**Table of effective hole mass, effective electron mass, minimum direct gap and mean nearest-neighbour distance for crystals that contain oxygen**

For 9 crystals that contain oxygen, effective hole mass, effective electron mass, minimum direct gap and mean nearest-neighbour distance as calculated with PBEsol using VASP 6.6.1.

```
crystal,hole mass (mₑ),electron mass (mₑ),minimum direct gap (eV),mean nearest-neighbour distance (Å)
Rb2CO3 (P6_3/mcm),2.684,0.5,3.82,1.8336
Mg3ZnO4 (C2/m),1.191,0.3,3.63,2.1044
ZnN2O6 (Pa-3),3.402,7.5,3.42,1.3535
BaSrO4 (Pmn2_1),2.250,1.1,2.83,1.8433
GeSnO3 (Amm2),1.536,0.4,2.54,1.9666
Ca3Ti2SnO9 (P4/mmm),1.473,0.6,2.37,2.0865
Si2P2O (Cmc2_1),0.684,0.4,1.48,1.8888
CdSnO2 (P2_1/m),0.851,0.4,0.96,2.1232
Mg2Zn5O7 (R3m),0.644,0.2,0.93,1.9729
```

The largest mean nearest-neighbour distance belongs to CdSnO2 at 2.1232 Å, the smallest mean nearest-neighbour distance to ZnN2O6 at 1.3535 Å. Mostly, a crystal with a larger mean nearest-neighbour distance has a smaller effective hole mass.

For Ca3Ti2SnO9 the mean nearest-neighbour distance is larger than for Si2P2O (2.0865 Å, 1.8888 Å), but the effective hole mass is larger (1.473 mₑ, 0.684 mₑ). Likewise, Mg3ZnO4 has a larger mean nearest-neighbour distance than Mg2Zn5O7 (2.1044 Å against 1.9729 Å) but a larger effective hole mass (1.191 mₑ against 0.644 mₑ).